**Worked example: maximum shift of a host atom and outward shift of the neighbours of point defects in crystals that contain tellurium**

Consider the following 7 point defects in crystals that contain tellurium. Their maximum shift of a host atom and outward shift of the neighbours were calculated using Quantum ESPRESSO 7.5 at the LDA level, and the results are given in the table.

```
crystal      crystal structure                                                                             defect  max. shift of a host atom (Å)  mean outward shift of neighbours (Å)
MoTeSe                   P-3m1      Te-on-Se antisite, +1.2% biaxial strain in the (0001) plane, cell of 24 atoms                            0.1                                  0.06
Sn6Te2SeS3                C2/m                                   Se-on-S antisite (site 2 of 2), cell of 24 atoms                            0.1                                  0.06
BaTe                 rock salt                                                       Te vacancy, cell of 31 atoms                            0.0                                  0.05
Sn2Pb3TeSe4               I4mm                        Te-on-Pb antisite (next to 2 Se and 4 Te), cell of 30 atoms                            0.1                                  0.01
Cd6TeSe2S3                  Cm                                         Cd vacancy (site 5 of 6), cell of 35 atoms                            0.2                                 -0.10
SnTe                 rock salt                                                       Te vacancy, cell of 31 atoms                            0.6                                 -0.16
Cd4Te3Se                   R3m  Cd vacancy (site 1 of 2), −3% biaxial strain in the (111) plane, cell of 31 atoms                            0.4                                 -0.35
```

Of all the crystals listed, the Te vacancy in SnTe has the largest maximum shift of a host atom (0.6 Å) and the Te vacancy in BaTe the smallest (0.0 Å). Crystals with a larger maximum shift of a host atom tend, on the whole, to have a smaller outward shift of the neighbours. Compare the Te-on-Se antisite in MoTeSe with the Te vacancy in BaTe. The maximum shift of a host atom of the Te-on-Se antisite in MoTeSe is larger (0.1 Å against 0.0 Å), while its outward shift of the neighbours is larger (0.06 Å against 0.05 Å).